Calculated minimum optical phonon frequency and density for crystals that contain tin

The table below lists the minimum optical phonon frequency and density of 9 crystals that contain tin, all calculated with PBEsol in the unnamed code.

<table>
<tr><th>crystal</th><th>min. optical phonon at Γ (cm⁻¹)</th><th>density (g/cm³)</th></tr>
<tr><td>Cu2Sn3 (P-3m1)</td><td>63.21</td><td>7.79</td></tr>
<tr><td>InPd4Sn2Sb (I4/mmm)</td><td>-108.45</td><td>9.26</td></tr>
<tr><td>GaAuSnS4 (I-4)</td><td>25.66</td><td>5.32</td></tr>
<tr><td>ZrSn3C4 (P-43m)</td><td>125.31</td><td>6.40</td></tr>
<tr><td>InCuAuSn (P3m1)</td><td>91.91</td><td>10.26</td></tr>
<tr><td>HfSnO3 (cubic perovskite)</td><td>-177.65</td><td>8.28</td></tr>
<tr><td>CoCu2Au3Sn6 (P-3m1)</td><td>38.68</td><td>10.33</td></tr>
<tr><td>ZnSnAs2 (I-42d)</td><td>59.17</td><td>5.54</td></tr>
<tr><td>ZrSnO4 (P2_1/c)</td><td>88.46</td><td>6.07</td></tr>
</table>

The density and the minimum optical phonon frequency appear to be unrelated for the crystals considered here. Among the crystals listed, CoCu2Au3Sn6 has the highest density, at 10.33 g/cm³, while GaAuSnS4 has the lowest, at 5.32 g/cm³. The 3 crystals that contain copper have a mean density of 9.46 g/cm³, compared with 6.81 g/cm³ for the others. In the table of phonon frequencies, negative values denote imaginary frequencies. Where these appear, the structure is not stable in the form given.